Computed mean nearest-neighbour distance, bulk modulus and longitudinal speed of sound in a set of crystals of space group P3m1 that contain germanium

Calculations with GFN1-xTB in tblite gave the mean nearest-neighbour distance, bulk modulus and longitudinal speed of sound of 17 crystals of space group P3m1 that contain germanium, which are collected in the table.

| crystal | mean nearest-neighbour distance (Å) | bulk modulus (GPa) | longitudinal speed of sound (km/s) |
|---|---|---|---|
| Ge5Sn7 | 2.62 | 56.9 | 3.651 |
| GeSn | 2.58 | 58.8 | 3.665 |
| Ge11Pb | 2.52 | 64.2 | 4.233 |
| SiGe3Sn2 | 2.53 | 64.2 | 4.182 |
| SiGeSn2 | 2.58 | 65.2 | 4.319 |
| SiGe2Sn3 | 2.62 | 65.5 | 4.256 |
| SiGe4Sn | 2.49 | 67.3 | 4.667 |
| Si2GeSn3 | 2.53 | 67.5 | 4.462 |
| Ge11Sn | 2.51 | 67.6 | 4.489 |
| SiGe7 | 2.49 | 69.0 | 4.971 |
| Si5Ge6Sn | 2.47 | 72.2 | 5.384 |
| Ge5Sn2C | 2.38 | 73.5 | 4.056 |
| SiGe | 2.46 | 76.2 | 5.949 |
| Si7Ge5 | 2.45 | 77.6 | 6.174 |
| Ge5PbC6 | 2.01 | 151.4 | 6.414 |
| GeC | 2.00 | 160.1 | 7.343 |
| GeSiC2 | 1.96 | 184.8 | 8.868 |

Among these crystals the bulk modulus is highest for GeSiC2 (184.8 GPa) and lowest for Ge5Sn7 (56.9 GPa). The data indicate that a lower bulk modulus is usually found alongside a larger mean nearest-neighbour distance. An exception is found in SiGe2Sn3 and Ge11Pb: the mean nearest-neighbour distance of SiGe2Sn3 is larger (2.62 Å against 2.52 Å), but its bulk modulus of 65.5 GPa is higher than the 64.2 GPa of Ge11Pb. Averaged over the 4 crystals that contain carbon, the bulk modulus is 142.4 GPa, against 67.1 GPa for the remaining crystals.